The table below gives the Drude plasma energy, volume per atom, c-axis product of resistivity and mean free path and density for 6 crystals of space group P4/mmm. All numbers come from PW91 calculations run in VASP 6.6.1.

| crystal | Drude plasma energy (eV) | volume per atom (Å³) | c-axis product of resistivity and mean free path (×10⁻¹⁶ Ω m²) | density (g/cm³) |
|---|---|---|---|---|
| TiAl2Rh | 4.632 | 15.002 | 15.778 | 5.67 |
| AuPd | 6.234 | 16.649 | 12.696 | 15.13 |
| HfTaC2 | 6.464 | 11.850 | 9.055 | 13.43 |
| TaAl2Rh | 5.134 | 15.440 | 15.515 | 9.08 |
| PtIr | 8.276 | 15.199 | 3.658 | 21.16 |
| LiMg | 6.983 | 20.218 | 9.675 | 1.28 |

Of all crystals in the table, TiAl2Rh has the largest c-axis product of resistivity and mean free path, at 15.778 ×10⁻¹⁶ Ω m². PtIr has the smallest c-axis product of resistivity and mean free path, at 3.658 ×10⁻¹⁶ Ω m². Crystals with a higher Drude plasma energy tend to have a smaller c-axis product of resistivity and mean free path. This is a general trend and not a strict rule. Comparing LiMg and HfTaC2 shows an exception. The Drude plasma energy is higher for LiMg (6.983 eV) than for HfTaC2 (6.464 eV). The c-axis product of resistivity and mean free path, however, is larger for LiMg (9.675 ×10⁻¹⁶ Ω m²) than for HfTaC2 (9.055 ×10⁻¹⁶ Ω m²).